The table below lists the volume per atom and formation energy of 13 crystals that contain chlorine, calculated with PBEsol in VASP 6.6.1.

```
crystal        structure  volume per atom (Å³)  formation energy (eV/atom)
Zn2Hg2As2BrCl       P3m1                26.255                     -0.2691
LiAgAsCl            Pmmn                19.680                     -0.6519
KCuWCl6            F-43m                23.526                     -0.7668
CsClO3              Pnma                22.065                     -0.8650
ZrPCl              P-4m2                20.823                     -0.8994
NaTlCl3            Fm-3m                32.505                     -1.0454
BaZrPCl              R3m                24.413                     -1.3196
RbKInAgCl6         F-43m                27.214                     -1.3754
CsK3Pd2Cl8          Fmmm                30.504                     -1.4233
K3SbCl6            Fm-3m                33.767                     -1.5057
Cs4BrCl3           Im-3m                34.975                     -1.9655
Cs3Ca2Cl7         I4/mmm                32.870                     -2.2892
Cs2Sr2BrCl5       I4/mmm                36.330                     -2.2930
```

Where the formation energy is higher, the volume per atom is in most cases smaller. This does not hold for Zn2Hg2As2BrCl and ZrPCl. The formation energy of Zn2Hg2As2BrCl is higher (-0.2691 eV/atom against -0.8994 eV/atom), while its volume per atom is larger (26.255 Å³ against 20.823 Å³). Taking only the 5 crystals that contain caesium, the mean formation energy comes to -1.7672 eV/atom. The remaining crystals give -0.9792 eV/atom. Among these crystals, the highest formation energy belongs to Zn2Hg2As2BrCl, at -0.2691 eV/atom, and the lowest to Cs2Sr2BrCl5, at -2.2930 eV/atom.